The table lists bulk modulus and lattice parameter a for 6 crystals of space group P3_121. All values were calculated with PET-MAD-S 1.6 in UPET.

\begin{tabular}{lrr}
\hline
crystal & bulk modulus (GPa) & a (Å) \\
\hline
Te & 17.7 & 4.6428 \\
S & 10.4 & 4.6618 \\
CdTe & 43.2 & 4.5414 \\
GeS2 & 31.5 & 5.9008 \\
GeO2 & 38.9 & 5.0031 \\
HgTe & 13.8 & 4.6792 \\
\hline
\end{tabular}

At the top of the range is CdTe, with the highest bulk modulus: 43.2 GPa. At the bottom is S, with 10.4 GPa. No clear link between bulk modulus and lattice parameter a appears here.